### Results for films that contain yttrium: minimum direct gap, electron affinity and ionisation energy

The values in this table come from PW91 calculations in SIESTA and cover the minimum direct gap, electron affinity and ionisation energy of 7 films that contain yttrium. All calculations use structures relaxed beforehand with PBEsol.

| crystal | crystal structure | film | minimum direct gap (eV) | electron affinity (eV) | ionisation energy (eV) |
|---|---|---|---|---|---|
| YNbO4(001) | P2/c | 5.3 Å | 4.083 | 3.04 | 7.1 |
| YAlO3(100) | Pnma | 8.0 Å | 3.557 | 2.71 | 6.3 |
| Y2ScGaN4(010) | Cm | 8.1 Å | 0.699 | 2.50 | 3.1 |
| YSc4N5(110) | I4/mmm | 4.6 Å | 0.275 | 2.49 | 2.8 |
| YSc2InN4(100) | I-4m2 | 4.6 Å | 1.069 | 2.28 | 3.4 |
| Ba2YNbO6(110) | Fm-3m | 6.0 Å | 2.725 | 2.02 | 4.7 |
| LaYO3(11-20) | P3m1 | 5.7 Å | 3.311 | 0.60 | 3.6 |

Where the minimum direct gap is larger, the ionisation energy is mostly higher too. The tendency does not hold between LaYO3(11-20) and Ba2YNbO6(110): the minimum direct gap is 3.311 eV for LaYO3(11-20) and 2.725 eV for Ba2YNbO6(110), but the ionisation energy is 3.6 eV for LaYO3(11-20) and 4.7 eV for Ba2YNbO6(110), so LaYO3(11-20) has the lower ionisation energy. Averaged over the 4 crystals that contain oxygen, the ionisation energy is 5.4 eV, compared with 3.1 eV for the rest. YNbO4(001) has the highest ionisation energy in the table, at 7.1 eV, and YSc4N5(110) the lowest, at 2.8 eV.